Calculated mean nearest-neighbour distance, minimum optical phonon frequency and formation energy of crystals of three elements

This table shows the mean nearest-neighbour distance, minimum optical phonon frequency and formation energy of 8 crystals of three elements. None of the values is measured: all were calculated in UPET 0.3.1 with PET-MAD-S 1.6.

| crystal | mean nearest-neighbour distance (Å) | min. optical phonon at Γ (cm⁻¹) | formation energy (eV/atom) |
|---|---|---|---|
| CdSnN2 (R3m) | 2.0835 | 72.60 | 0.2489 |
| ZrTi3Si4 (P2_1/m) | 2.4985 | 127.63 | −0.8239 |
| Zr3Ta5Si8 (Pm) | 2.5128 | 93.56 | −0.6691 |
| LiIn2Pd (Heusler) | 2.8399 | 114.92 | −0.5215 |
| Ta3V2C5 (Immm) | 2.1568 | 79.88 | −0.6658 |
| Ti2TaW (Heusler) | 2.7878 | 60.24 | 0.0673 |
| TiPdSi2 (Pmc2_1) | 2.4544 | 65.20 | −0.4848 |
| InBiS2 (P-6m2) | 2.7364 | −59.74 | −0.1595 |

There is a tendency in the table for the formation energy to be lower where the minimum optical phonon frequency is higher. CdSnN2 and InBiS2 are one example that goes against this tendency. CdSnN2 has the higher minimum optical phonon frequency (72.60 cm⁻¹ against −59.74 cm⁻¹), but its formation energy is higher: 0.2489 eV/atom against −0.1595 eV/atom.

The phonon frequencies below follow the usual convention: imaginary frequencies are written as negative numbers. Any negative value therefore tells us that this form of the structure is not stable.